### Crystals of the Cu3Au type: density of states near the Fermi level and Fermi velocity

The density of states near the Fermi level and Fermi velocity of 20 crystals of the Cu3Au type follow. They were calculated with FLEUR, using WC. The crystal structures were relaxed beforehand with a different method, PBE. The mean atomic mass is not a calculated result. It follows from the formula.

| crystal | DOS within 0.2 eV of the Fermi level (states/eV per atom) | mean Fermi velocity (×10⁵ m/s) | mean atomic mass (u) |
|---|---|---|---|
| Mg3In | 0.4 | 10.5 | 46.9 |
| Al3Ag | 0.3 | 12.9 | 47.2 |
| AlCu3 | 0.3 | 10.7 | 54.4 |
| Fe3Ge | 0.8 | 2.5 | 60.0 |
| Ti3Sn | 1.4 | 2.0 | 65.6 |
| Cu3Ge | 0.3 | 9.6 | 65.8 |
| Zr3Al | 0.8 | 3.2 | 75.2 |
| InCu3 | 0.3 | 11.5 | 76.4 |
| AlPd3 | 0.8 | 3.4 | 86.6 |
| Mn3Pt | 1.2 | 3.6 | 90.0 |
| FePd3 | 0.8 | 2.8 | 93.8 |
| LuGa3 | 0.4 | 8.0 | 96.0 |
| GaPd3 | 0.9 | 3.1 | 97.2 |
| TaRu3 | 1.2 | 4.7 | 121.0 |
| HfRh3 | 0.9 | 4.2 | 121.8 |
| TaRh3 | 0.6 | 5.1 | 122.4 |
| La3Sn | 1.4 | 3.1 | 133.9 |
| Ce3Sn | 3.2 | 1.4 | 134.8 |
| NiPt3 | 1.7 | 2.9 | 161.0 |
| TaIr3 | 0.4 | 5.9 | 189.4 |

There is a negative tendency. Where the Fermi velocity is higher, the density of states near the Fermi level is mostly lower. Not every pair fits. For Mn3Pt the Fermi velocity is 3.6 ×10⁵ m/s and the density of states near the Fermi level is 1.2 states/eV per atom. For Fe3Ge they are 2.5 ×10⁵ m/s and 0.8 states/eV per atom. The density of states near the Fermi level of Mn3Pt is higher, although its Fermi velocity is higher. The Fermi velocity ranges from 1.4 ×10⁵ m/s for Ce3Sn to 12.9 ×10⁵ m/s for Al3Ag. For the 3 crystals that contain copper, the Fermi velocity averages 10.6 ×10⁵ m/s. The remaining crystals average 4.7 ×10⁵ m/s.